Films that contain sulfur compared by minimum direct gap, ionisation energy and electron affinity

The table lists the minimum direct gap, ionisation energy and electron affinity of 11 films that contain sulfur, which we calculate with RPBE in VASP. The structures come from a prior relaxation with PBEsol.

```json
[
  {"crystal": "Ti5S2O8(001)", "crystal structure": "–", "film": "12 Å, S at the surface", "minimum direct gap (eV)": 0.97, "ionisation energy (eV)": 6.80, "electron affinity (eV)": 5.8},
  {"crystal": "ScAgS2(11-20)", "crystal structure": "R3m", "film": "7.4 Å", "minimum direct gap (eV)": 1.74, "ionisation energy (eV)": 5.54, "electron affinity (eV)": 3.8},
  {"crystal": "In2TeS(100)", "crystal structure": "Pmn2_1", "film": "4.2 Å", "minimum direct gap (eV)": 1.24, "ionisation energy (eV)": 5.22, "electron affinity (eV)": 4.2},
  {"crystal": "Cd3Te2S(110)", "crystal structure": "–", "film": "14 Å, S at the surface", "minimum direct gap (eV)": 1.01, "ionisation energy (eV)": 5.24, "electron affinity (eV)": 4.2},
  {"crystal": "Zn2SeS(11-20)", "crystal structure": "R3m", "film": "3.9 Å", "minimum direct gap (eV)": 2.74, "ionisation energy (eV)": 5.80, "electron affinity (eV)": 3.1},
  {"crystal": "In2S3(0001)", "crystal structure": "R-3c", "film": "11.7 Å", "minimum direct gap (eV)": 1.01, "ionisation energy (eV)": 6.69, "electron affinity (eV)": 5.7},
  {"crystal": "ZnHgSeS(11-20)", "crystal structure": "P3m1", "film": "10.1 Å", "minimum direct gap (eV)": 1.18, "ionisation energy (eV)": 5.40, "electron affinity (eV)": 4.2},
  {"crystal": "Rb2S(010)", "crystal structure": "Pnma", "film": "10.1 Å", "minimum direct gap (eV)": 1.47, "ionisation energy (eV)": 2.77, "electron affinity (eV)": 1.3},
  {"crystal": "BaSeS3(001)", "crystal structure": "P2_1/m", "film": "6.8 Å", "minimum direct gap (eV)": 1.45, "ionisation energy (eV)": 4.88, "electron affinity (eV)": 3.5},
  {"crystal": "TiSnS4(110)", "crystal structure": "Imma", "film": "10.0 Å", "minimum direct gap (eV)": 0.94, "ionisation energy (eV)": 6.12, "electron affinity (eV)": 5.2},
  {"crystal": "Ge2SeS(010)", "crystal structure": "Cm", "film": "7.7 Å", "minimum direct gap (eV)": 0.95, "ionisation energy (eV)": 4.75, "electron affinity (eV)": 3.9}
]
```

In most cases, the crystal with the larger electron affinity has the smaller minimum direct gap. In2S3(0001) departs from this trend: its electron affinity is larger than that of Ge2SeS(010) (5.7 eV against 3.9 eV), yet its minimum direct gap is larger (1.01 eV against 0.95 eV). Zn2SeS(11-20) has the largest minimum direct gap in the table (2.74 eV), and TiSnS4(110) has the smallest minimum direct gap (0.94 eV).